# Density, formation energy and density of states near the Fermi level of crystals of space group P4/mmm: calculated values

Below, 8 crystals of space group P4/mmm are listed together with their density, formation energy and density of states near the Fermi level, which were obtained from r2SCAN calculations in VASP 6.6.1.

<table>
<tr><th>crystal</th><th>density (g/cm³)</th><th>formation energy (eV/atom)</th><th>DOS within 0.2 eV of the Fermi level (states/eV per atom)</th></tr>
<tr><td>LuYAl6</td><td>4.8</td><td>-0.4480</td><td>0.309</td></tr>
<tr><td>ScAs2S4I</td><td>3.4</td><td>-0.5562</td><td>0.286</td></tr>
<tr><td>Al2Rh</td><td>5.2</td><td>-0.7595</td><td>0.378</td></tr>
<tr><td>Al4Ni3Pt</td><td>8.0</td><td>-0.7645</td><td>0.396</td></tr>
<tr><td>Al4CoPtRu2</td><td>9.0</td><td>-0.8103</td><td>0.353</td></tr>
<tr><td>Zr2Hf2O</td><td>10.0</td><td>-1.1779</td><td>0.650</td></tr>
<tr><td>LiInO2</td><td>6.3</td><td>-1.5865</td><td>0.063</td></tr>
<tr><td>LuFe2BiO6</td><td>8.8</td><td>-1.7898</td><td>0.355</td></tr>
</table>

Of all entries, Zr2Hf2O has the highest density, at 10.0 g/cm³, while ScAs2S4I has the lowest, at 3.4 g/cm³. Where the formation energy is higher, the density is mostly lower. An exception is found in Al4CoPtRu2 and LiInO2: the formation energy of Al4CoPtRu2 is higher (-0.8103 eV/atom against -1.5865 eV/atom), yet its density is higher (9.0 g/cm³ against 6.3 g/cm³). The formation energy of Al2Rh, -0.7595 eV/atom, is close to that of Al4Ni3Pt, -0.7645 eV/atom. The density, however, is 5.2 g/cm³ for Al2Rh and 8.0 g/cm³ for Al4Ni3Pt.